### Table of band gap and volume per atom for crystals that contain oxygen

Values of band gap and volume per atom for 9 crystals that contain oxygen follow. They were calculated with PBE in ABINIT.

| crystal | structure | band gap (eV) | volume per atom (Å³) |
|---|---|---|---|
| SnO2 | fluorite | 0.0 | 11.394 |
| ZnSnO3 | R-3 | 1.3 | 11.867 |
| Ba2TiSnO6 | Pmm2 | 1.7 | 14.013 |
| BaSrZrTiO6 | Pmm2 | 2.4 | 13.928 |
| ScTaPb2O6 | Fm-3m | 2.6 | 13.726 |
| Ta2O5 | Pbam | 3.1 | 17.882 |
| BaHfO2F2 | R3m | 4.7 | 14.890 |
| YAlO3 | R-3c | 5.1 | 10.326 |
| CO2 | P3_221 | 6.2 | 7.343 |

At 6.2 eV, the band gap of CO2 is the largest band gap in the table. At 0.0 eV, that of SnO2 is the smallest band gap. These entries show no clear dependence of the band gap on the volume per atom. Calculations of this kind cannot tell whether each crystal can be made, and some of them exist only on paper.